## Density, net spin moment per atom and volume per atom of crystals of three elements

The table lists density, net spin moment per atom and volume per atom for 9 crystals of three elements, calculated with r2SCAN in the unnamed code. The mass column is derived from the formula alone.

```
crystal                density (g/cm³)  net moment per atom (μB)  mean atomic mass (u)  volume per atom (Å³)
GdNiSb (half-Heusler)            8.658                      2.33                112.57                 21.59
Pr3GaC (Pm-3m)                   6.569                      1.28                100.89                 25.50
Gd3GaO6 (Cm)                     7.048                      2.10                 63.75                 15.02
Fe2Co3Ni3 (P4mm)                 8.843                      1.64                 58.07                 10.90
GdNbO4 (I4_1/a)                  6.799                      1.17                 52.36                 12.79
NiWO4 (P2/c)                     8.004                      0.33                 51.09                 10.60
InFeO3 (R32)                     6.373                      0.00                 43.73                 11.40
CdMoF6 (R-3)                     4.537                      0.25                 40.29                 14.75
ScMnO3 (R-3c)                    4.694                      0.80                 29.58                 10.46
```

Volume per atom is largest for Pr3GaC, at 25.50 Å³, and smallest for ScMnO3, at 10.46 Å³. As a rule, the volume per atom is larger in crystals whose mean atomic mass is higher. Fe2Co3Ni3 and CdMoF6 go against this tendency. Fe2Co3Ni3 has the higher mean atomic mass (58.07 u against 40.29 u), yet its volume per atom is smaller: 10.90 Å³ against 14.75 Å³. Averaged over the 5 crystals that contain oxygen, volume per atom is 12.05 Å³. Over the remaining crystals it is 18.18 Å³.